## Sheets that contain zirconium: layer spacing, energy above the bulk and mean nearest-neighbour distance

This table holds layer spacing, energy above the bulk and mean nearest-neighbour distance of 12 sheets that contain zirconium. Each value is a MACE-MPA-0+D3(BJ) result from MACE.

| crystal | form | layer spacing (Å) | energy above the bulk (J/m²) | mean nearest-neighbour distance (Å) |
|---|---|---|---|---|
| ZrTiSn2S8 | 2 layers | 5.5572 | 0.459 | 2.49 |
| ZrHf2S6 | 2 layers | 5.6875 | 0.391 | 2.54 |
| ZrHfS4 | 3 layers | 5.7458 | 0.406 | 2.54 |
| ZrS2 | 2 layers | 5.7493 | 0.412 | 2.56 |
| Zr3Se2S4 | 2 layers | 5.8596 | 0.421 | 2.58 |
| ZrHfSe2S2 | 2 layers | 5.9044 | 0.457 | 2.59 |
| Zr2Se3S | 2 layers | 6.0103 | 0.443 | 2.62 |
| ZrHf2Se6 | 4 layers | 6.0545 | 0.470 | 2.67 |
| ZrHf3Se8 | 2 layers | 6.0608 | 0.465 | 2.67 |
| Zr3HfSe8 | 3 layers | 6.0706 | 0.450 | 2.68 |
| ZrTiP2Cl2 | 3 layers | 6.1257 | 0.329 | 2.50 |
| ZrTe5 | 2 layers | 7.1842 | 0.422 | 2.89 |

Sorting by mean nearest-neighbour distance brings out a trend. A larger mean nearest-neighbour distance generally means a larger layer spacing. The tendency does not always hold. For ZrHfSe2S2, the mean nearest-neighbour distance is larger than for ZrTiP2Cl2 (2.59 Å against 2.50 Å), and still its layer spacing is smaller (5.9044 Å against 6.1257 Å).